For 12 crystals that contain carbon, the mean nearest-neighbour distance and density were calculated with PET-OMat-S using UPET and are given below. The column of mean atomic mass is derived from the formula alone.

```
crystal	structure	mean nearest-neighbour distance (Å)	density (g/cm³)	mean atomic mass (u)
Ti3Al2Mo3C4	P-3m1	2.223	5.879	44.45
TaW3C2	P6_3/mmc	2.270	16.093	126.08
SnC	Pmma	2.057	5.811	65.36
BaCo2CO	Fmmm	2.085	5.377	56.64
Na4PC4N3	Fmm2	1.701	1.577	17.75
MgAl2C2	P-3m1	2.111	2.944	20.46
TiTaC2	R-3m	2.201	9.770	63.21
Ta2C	P-31m	2.190	14.809	124.64
Nb2CN	C2/m	2.217	7.789	52.96
Fe2CS	Pmc2_1	1.974	6.442	38.94
ZrSi5C6	P3m1	1.920	3.672	25.31
LuNiC2	Amm2	1.814	9.285	64.42
```

A higher density mostly goes with a higher mean atomic mass. Compared with SnC, Nb2CN has a higher density, 7.789 g/cm³ against 5.811 g/cm³, and nevertheless a lower mean atomic mass, 52.96 u against 65.36 u. Heavier atoms would raise the density of SnC, but they occupy 18.7 Å³ each, compared with 11.3 Å³ in Nb2CN. The larger volume per atom makes SnC the less dense of the two.